Maximum atomic spin moment and gap between filled and empty levels of point defects in crystals that contain germanium

Listed are 18 point defects in crystals that contain germanium together with their maximum atomic spin moment and gap between filled and empty levels. The values were calculated in Quantum ESPRESSO 7.5 with PBE. The crystal structures had been relaxed with PBEsol before these calculations were performed.

| crystal | crystal structure | defect | max. spin moment of an atom (μB) | gap between filled and empty levels (eV) |
|---|---|---|---|---|
| Ti2Pt2SiGe | R3m | Ti-on-Pt antisite (next to 3 Ge, 1 Si and 4 Ti), cell of 24 atoms | 1.04 | 0.00 |
| SiGeS4 | I-4 | As-doped, cell of 30 atoms | 0.30 | 0.62 |
| GeTe2O6 | P2_1/c | 8.33% F | 0.11 | 0.62 |
| Si5GeN8 | I-4 | C-doped, cell of 28 atoms | 0.38 | 1.01 |
| SiGe3O8 | C2 | 12.5% Cl | 0.12 | 0.47 |
| CrGeTe3 | – | Te-on-Cr antisite, sheet, cell of 30 atoms | 2.84 | 0.00 |
| GeO2 | P3_221 | 16.7% N | 0.61 | 1.00 |
| ZnGeO3 | R3c | Zn-on-Ge antisite, cell of 40 atoms | 0.13 | 0.00 |
| MgGeN2 | R3m | C-doped, cell of 28 atoms | 0.11 | 0.00 |
| SiGe | zinc blende | Co-doped, cell of 32 atoms | 0.69 | 0.00 |
| Si3GeO8 | C2/m | 4.17% N | 0.57 | 1.12 |
| Hf5GeN8 | Pm | 12.5% C | 0.45 | 0.92 |
| Zr2SiGeO8 | I-4 | Zr vacancy (site 2 of 2), cell of 23 atoms | 0.59 | 0.00 |
| Mg2SiGeO6 | R3 | Mg-on-Ge antisite, cell of 40 atoms | 0.15 | 0.00 |
| Si2GeN4 | Pm | Ge vacancy (site 1 of 2), cell of 27 atoms | 0.66 | 0.00 |
| GeSiC2 | R3m | C interstitial, cell of 29 atoms | 0.24 | 0.00 |
| Si3Ge3N8 | Pm | 12.5% O | 0.15 | 0.14 |
| Ge3N4 | I-43d | F interstitial, cell of 29 atoms | 0.09 | 0.00 |

Comparing the maximum atomic spin moment with the gap between filled and empty levels across the table reveals no evident trend.